The values in the table are computed ones: the distance to the site's neighbours and density of states near the Fermi level of 12 carbon-doped crystals that contain boron, from r2SCAN runs in VASP.

\begin{tabular}{lrrrr}
\hline
crystal & crystal structure & defect & mean distance to neighbours (Å) & DOS within 0.4 eV of the Fermi level (states/eV per atom) \\
\hline
Mn2B & I4/mcm & C-doped, cell of 24 atoms & 2.1224 & 0.98 \\
MoB2 & P6/mmm & C-doped, cell of 24 atoms & 1.6339 & 0.44 \\
VB2 & P6/mmm & C-doped, cell of 24 atoms & 1.6714 & 0.41 \\
V5SiB2 & I4/mcm & C-doped, cell of 32 atoms & 1.8794 & 0.39 \\
Nb3B2 & P4/mbm & C-doped, cell of 30 atoms & 1.7863 & 0.28 \\
YB2 & P6/mmm & C-doped, cell of 24 atoms & 1.8690 & 0.28 \\
ScB2 & P6/mmm & C-doped, cell of 24 atoms & 1.7719 & 0.27 \\
ReB2 & P6\_3/mmc & C-doped, cell of 24 atoms & 1.7862 & 0.17 \\
WB2 & P6\_3/mmc & C-doped, cell of 24 atoms & 1.7521 & 0.15 \\
ZrB2 & P6/mmm & C-doped, cell of 24 atoms & 1.7894 & 0.14 \\
InB2As2P & P3m1 & C-doped, cell of 24 atoms & 2.1622 & 0.12 \\
B3PN2 & P3m1 & C-doped, cell of 24 atoms & 1.6292 & 0.04 \\
\hline
\end{tabular}

Taken side by side, the density of states near the Fermi level and the distance to the site's neighbours of these crystals scatter without a clear pattern. In the density of states near the Fermi level column the two ends are C-doped Mn2B and C-doped B3PN2: C-doped Mn2B has the highest density of states near the Fermi level with 0.98 states/eV per atom, and C-doped B3PN2 the lowest density of states near the Fermi level with 0.04 states/eV per atom.